## A table of defect formation energy, density of states near the Fermi level and outward shift of the neighbours for point defects in crystals that contain aluminium

The table below lists the defect formation energy, density of states near the Fermi level and outward shift of the neighbours of 8 point defects in crystals that contain aluminium. All values were calculated with r2SCAN using the unnamed code.

| crystal | crystal structure | defect | defect formation energy (eV) | DOS within 0.4 eV of the Fermi level (states/eV per atom) | mean outward shift of neighbours (Å) |
|---|---|---|---|---|---|
| NbAlCo2 | Heusler | Nb vacancy, cell of 31 atoms | 4.367 | 0.493 | 0.05 |
| AlW2N | P6_3/mmc | Al vacancy, cell of 31 atoms | 1.853 | 0.480 | 0.00 |
| CaAl2Ni3 | P6/mmm | Ni vacancy, cell of 35 atoms | 1.569 | 0.436 | 0.04 |
| TiAl6Mo | C2/m | Al vacancy (next to 8 Al, 2 Mo and 2 Ti), cell of 23 atoms | 1.920 | 0.359 | −0.02 |
| AlGaSbP | R3m | Ga vacancy, −2.25% biaxial strain in the (0001) plane, cell of 27 atoms | 2.699 | 0.236 | −0.17 |
| NbAl6W | P4/mmm | Al vacancy (next to 8 Al, 2 Nb and 2 W), cell of 31 atoms | 1.149 | 0.213 | −0.05 |
| Al3GaIn2As6 | C2/m | Al vacancy (site 2 of 2), cell of 35 atoms | 0.933 | 0.211 | −0.10 |
| Zr2Al4C5 | R-3m | Al-on-Zr antisite, cell of 44 atoms | 3.676 | 0.137 | −0.02 |

Crystals with a higher density of states near the Fermi level tend to have a larger outward shift of the neighbours as well. The Ga vacancy in AlGaSbP and the Al-on-Zr antisite in Zr2Al4C5 are one example that goes against this tendency. The Ga vacancy in AlGaSbP has the higher density of states near the Fermi level (0.236 states/eV per atom against 0.137 states/eV per atom), but its outward shift of the neighbours is smaller: −0.17 Å against −0.02 Å.

These energies describe neutral defects, where any added or removed atoms are exchanged with the pure elements.